## Computed volume per atom and basal-plane phonon-limited resistivity at 300 K across crystals of two elements

Below are 6 crystals of two elements with their volume per atom and basal-plane phonon-limited resistivity at 300 K. All values were calculated with r2SCAN using the unnamed plane-wave code.

```
crystal	structure	volume per atom (Å³)	basal-plane phonon-limited resistivity at 300 K (μΩ cm)
Sc6O	P-31m	20.993	144
Ni3Sb	P6_3/mmc	12.557	26
HfP	P6_3/mmc	17.960	24
Zr2C	CdI2 type	17.455	20
CsAu2	P6/mmm	33.220	10
VW2	I4/mmm	14.926	5
```

Of all the entries, CsAu2 has the largest volume per atom, at 33.220 Å³. The smallest volume per atom, 12.557 Å³, is found for Ni3Sb. The basal-plane phonon-limited resistivity at 300 K does not follow the volume per atom in any clear way here.